Calculated Young's modulus, density and bulk modulus for crystals of four elements

Using VASP 6.6.1, the Young's modulus, density and bulk modulus of the 10 crystals of four elements collected in this table were computed with PBEsol.

```
crystal,Young's modulus (GPa),density (g/cm³),bulk modulus (GPa)
Ba2ZrTaO6 (Fm-3m),237.93,7.5,177.3
HfGe2SnO8 (I-4m2),219.61,6.8,200.0
Cd3TeSeS (Cm),41.96,5.5,50.9
AlGa2In3Sb6 (P31m),60.61,5.4,46.2
MgCd3Se2S2 (Cm),44.44,4.7,55.5
CaPbC2O6 (R-3),69.03,4.6,74.9
Y2Sc2InN5 (C2/m),294.35,5.9,182.9
HfMoN2F2 (P-4m2),218.76,8.8,230.6
Na2CuPS4 (I-4),26.91,2.7,36.0
KNaAl2Te4 (I422),33.93,4.4,23.3
```

With 8.8 g/cm³, HfMoN2F2 shows the highest density in the table, while the lowest density, 2.7 g/cm³, belongs to Na2CuPS4. In most cases, a higher bulk modulus goes together with a higher density. Compared with Cd3TeSeS, CaPbC2O6 has a higher bulk modulus (74.9 GPa vs. 50.9 GPa) and still a lower density (4.6 g/cm³ vs. 5.5 g/cm³), contrary to the trend. Splitting the table into the 3 crystals that contain sulfur and the rest gives mean values of density of 4.3 g/cm³ and 6.2 g/cm³, respectively.